Longitudinal speed of sound and elastic constant C33 across crystals of space group R3c

For 9 crystals of space group R3c we now have longitudinal speed of sound and elastic constant C33, calculated at the PBEsol level in the unnamed plane-wave code. They are all in the table.

| crystal | longitudinal speed of sound (km/s) | C33 (GPa) |
|---|---|---|
| MgHfO3 | 6.256 | 257 |
| ScAlO3 | 8.948 | 254 |
| ScGaO3 | 7.553 | 254 |
| GaInO3 | 6.287 | 237 |
| ScInO3 | 6.890 | 230 |
| RuSbO3 | 5.610 | 179 |
| NaBiO3 | 5.024 | 146 |
| AlInS3 | 5.854 | 138 |
| LiTaSe3 | 3.503 | 95 |

In most cases the crystal with the higher longitudinal speed of sound also has the higher elastic constant C33. Not every pair follows it. For ScInO3 the longitudinal speed of sound is 6.890 km/s and for MgHfO3 it is 6.256 km/s, but the elastic constant C33 of ScInO3 (230 GPa) is lower than that of MgHfO3 (257 GPa).

The elastic constant C33 of MgHfO3 is highest in the table at 257 GPa, while that of LiTaSe3 is lowest at 95 GPa. The 3 crystals that contain scandium have a mean elastic constant C33 of 246 GPa. For the others the mean is 175 GPa.